## Results for change in volume per atom and distance to the site's neighbours of phosphorus-doped crystals

The table lists the change in volume per atom and distance to the site's neighbours of 9 phosphorus-doped crystals, as calculated with r2SCAN+D3(BJ) in VASP.

| crystal | crystal structure | defect | change in volume (%) | mean distance to neighbours (Å) |
|---|---|---|---|---|
| HfSeS | P-3m1 | P-doped, cell of 24 atoms | -1.2 | 2.533 |
| Hf2TeSe2S | P3m1 | P-doped, cell of 24 atoms | -1.7 | 2.524 |
| SnO | P4/nmm | P-doped, cell of 32 atoms | 2.4 | 2.485 |
| WSnSeS3 | P3m1 | P-doped, cell of 24 atoms | -1.0 | 2.436 |
| WTeS | P3m1 | P-doped, cell of 36 atoms | -1.6 | 2.415 |
| Al2TeSe | P6_3mc | P-doped, cell of 32 atoms | -1.8 | 2.355 |
| Ga2SeS | P-6m2 | P-doped, cell of 32 atoms | -0.9 | 2.311 |
| Se | P3_121 | P-doped, cell of 27 atoms | -3.6 | 2.277 |
| SiSe2 | Ibam | P-doped, cell of 36 atoms | -0.6 | 2.232 |

No clear relation between the distance to the site's neighbours and the change in volume per atom is seen in this table. The smallest distance to the site's neighbours was calculated for P-doped SiSe2 and the largest for P-doped HfSeS, with values of 2.232 Å and 2.533 Å respectively.